Density and maximum atomic spin moment across a set of crystals of two elements

Below are the density and maximum atomic spin moment of 13 crystals of two elements. All values come from calculations with PBE in VASP.

```
crystal            density (g/cm³)  max. spin moment of an atom (μB)
CoCl2 (I-42d)                 2.58                             2.464
MoP (zinc blende)             5.30                             0.919
Fe2N (Pbcn)                   7.42                             1.530
Gd2Zn17 (R-3m)                7.66                             6.804
TmSb (rock salt)              7.94                             1.446
Co3Cu5 (P-6m2)                8.13                             1.657
Fe5Ni3 (Cmmm)                 8.21                             2.679
FeNi (P4mm)                   8.41                             2.653
FeNi (P4/nmm)                 8.43                             2.528
Co2Cu (I4/mcm)                8.43                             1.716
Co5Cu3 (P-6m2)                8.94                             1.658
Ni2Cu (CdI2 type)             8.95                             0.456
Co2Rh (P-6m2)                 9.99                             1.931
```

For these crystals, knowing the density says little about the maximum atomic spin moment.